**Crystals of space group Immm that contain carbon: lattice parameter b and minimum optical phonon frequency**

We calculated the lattice parameter b and minimum optical phonon frequency of 8 crystals of space group Immm that contain carbon. The method was PET-OMAD-S, and the program was UPET.

```
crystal,b (Å),min. optical phonon at Γ (cm⁻¹)
Zr2Nb3CN4,4.4312,-36
NbV3SiC3,4.5285,-105
NbMo3SiC3,4.6000,-146
HfTa2C3,4.4874,120
Ti2Nb3CN4,4.3088,108
Hf2TaC3,4.5413,138
Hf2Nb3CN4,4.4014,-41
TaNb2C3,4.4425,101
```

Lattice parameter b and minimum optical phonon frequency show no clear relation in this table. 3 crystals in the table contain tantalum. Their mean minimum optical phonon frequency is 120 cm⁻¹. The remaining crystals average −44 cm⁻¹. The minimum optical phonon frequency drops steadily along Ti2Nb3CN4 108 cm⁻¹, Zr2Nb3CN4 −36 cm⁻¹, Hf2Nb3CN4 −41 cm⁻¹. Only one element changes, moving down a single group. A negative entry among the phonon frequencies marks an imaginary mode. Such a mode means that this form of the structure is not stable. Calculations of this kind do not show whether all of these crystals can be made. Some of them exist only on paper.